The table lists the Drude plasma energy and density of states near the Fermi level of 6 crystals of three elements, calculated with PBE in GPAW 26.7.0.

| crystal | Drude plasma energy (eV) | DOS within 0.2 eV of the Fermi level (states/eV per atom) |
|---|---|---|
| Ti2AlAg (P4/mmm) | 4.1 | 1.11 |
| ZrWGe2 (P-6m2) | 4.4 | 0.92 |
| NaLi2Pb (Heusler) | 4.8 | 0.43 |
| HfNbC2 (R-3m) | 5.6 | 0.33 |
| Li2CdPb (Heusler) | 6.9 | 0.34 |
| LiAl2Rh (Heusler) | 7.1 | 0.37 |

As a tendency, the Drude plasma energy was lower for crystals with a higher density of states near the Fermi level. One exception was LiAl2Rh: its density of states near the Fermi level was higher than that of HfNbC2 (0.37 states/eV per atom against 0.33 states/eV per atom), yet its Drude plasma energy was higher (7.1 eV against 5.6 eV). At 1.11 states/eV per atom, Ti2AlAg showed the highest density of states near the Fermi level of the table. HfNbC2 showed the lowest density of states near the Fermi level, at 0.33 states/eV per atom.